Crystals that contain hafnium: transverse speed of sound, density and elastic constant C33

This table holds calculated transverse speed of sound, density and elastic constant C33 for 18 crystals that contain hafnium. The method was PET-MAD-S 1.6, and the program was UPET.

| crystal | transverse speed of sound (km/s) | density (g/cm³) | C33 (GPa) |
|---|---|---|---|
| HfGe5N8 (R-3m) | 4.52 | 7.394 | 440 |
| HfCd2GeO6 (R3) | 2.66 | 7.811 | 197 |
| HfTiTaN3 (P3m1) | 3.20 | 11.697 | 362 |
| HfTa2SiC4 (P3m1) | 3.03 | 9.428 | 279 |
| Ba2HfSe4 (I4/mmm) | 2.08 | 5.859 | 94 |
| Hf3Si3N8 (R-3m) | 4.44 | 8.086 | 534 |
| ZrHf2Ti2N5 (R3m) | 3.86 | 9.347 | 378 |
| Hf2NbC2N (P3m1) | 3.74 | 11.394 | 418 |
| Hf3PtS8 (R-3m) | 2.11 | 6.125 | 99 |
| ZrHfCN (P3m1) | 3.76 | 9.929 | 501 |
| Hf2Ta3C5 (I4/mmm) | 3.34 | 13.727 | 582 |
| HfTi2N3 (I4/mmm) | 4.17 | 8.428 | 474 |
| HfCu2WO6 (R-3) | 2.87 | 8.748 | 252 |
| HfNbCN (P3m1) | 3.96 | 10.797 | 594 |
| Hf2WMoN4 (P-6m2) | 3.46 | 13.554 | 528 |
| Hf3Nb2C5 (I4/mmm) | 4.04 | 10.912 | 567 |
| CsRbHfF6 (P3m1) | 1.60 | 5.156 | 38 |
| Hf3Al2WC2 (P3m1) | 3.29 | 10.718 | 274 |

The transverse speed of sound is highest for HfGe5N8 and lowest for CsRbHfF6. The two values are 4.52 km/s and 1.60 km/s. A higher transverse speed of sound usually goes with a higher elastic constant C33 in this table. The trend fails for HfGe5N8 against Hf2Ta3C5. Transverse speed of sound: 4.52 km/s and 3.34 km/s. Elastic constant C33: 440 GPa and 582 GPa. The elastic constant C33 of HfGe5N8 is lower despite the higher transverse speed of sound.